Calculated minimum optical phonon frequency and volume per atom for crystals of space group R-3m

The following 7 crystals of space group R-3m were calculated with PBEsol in the unnamed code. The table gives their minimum optical phonon frequency and volume per atom.

```
crystal    min. optical phonon at Γ (cm⁻¹)  volume per atom (Å³)
NaRuO2                                 182                  10.6
SnB3                                   137                  11.8
Re2W3                                  113                  15.3
Sc3InN4                                109                  11.5
Sc2GaInN4                               91                  11.1
Na4HgP2                                 49                  25.9
SnPbSe2                                 41                  27.3
```

Ranked by volume per atom, the crystals largely fall in the reverse order in minimum optical phonon frequency, but the match is not exact. SnB3 is an exception to this: its volume per atom is larger than that of Sc2GaInN4 (11.8 Å³ against 11.1 Å³), yet its minimum optical phonon frequency is higher (137 cm⁻¹ against 91 cm⁻¹).